Crystals that contain germanium: calculated formation energy and mean nearest-neighbour distance

We calculated the formation energy and mean nearest-neighbour distance for 13 crystals that contain germanium and collected the results in the table below. The method was MACE-MPA-0, and the program was MACE.

```
crystal           formation energy (eV/atom)  mean nearest-neighbour distance (Å)
SiGeO4 (P-3m1)                       −2.2962                                1.661
SiGeN2O (Cm)                         −1.1836                                1.721
GeO2 (C222_1)                        −1.7729                                1.753
ZrTi2GeO8 (Pm)                       −2.8717                                1.857
HfGeO4 (P4/nbm)                      −2.7337                                1.873
Zr2TiGeO8 (C222)                     −2.9415                                1.974
Si4GeC3 (P-43m)                       0.1530                                1.998
Fe2Ge3 (P-4c2)                       −0.0879                                2.317
NiPtSiGe (Pm)                        −0.4814                                2.377
SiGe6Sn (Pm)                          0.0433                                2.463
Pd6SiGe2 (P-62m)                     −0.6136                                2.520
NbMnGe4 (C2/m)                       −0.1000                                2.683
Ge3Sn (Cmmm)                          0.1938                                2.713
```

Next we compared the formation energy with the mean nearest-neighbour distance. Crystals with a higher formation energy mostly had a larger mean nearest-neighbour distance as well, though not in every case. Not all crystals followed this. Compared with Zr2TiGeO8, SiGeN2O had a higher formation energy, −1.1836 eV/atom against −2.9415 eV/atom, and still a smaller mean nearest-neighbour distance, 1.721 Å against 1.974 Å. Looking down the formation energy column, we found the largest value for Ge3Sn (0.1938 eV/atom) and the smallest for Zr2TiGeO8 (−2.9415 eV/atom). We split the table into two groups. The 6 crystals that contain oxygen had a mean formation energy of −2.2999 eV/atom, and the rest had a mean of −0.1275 eV/atom.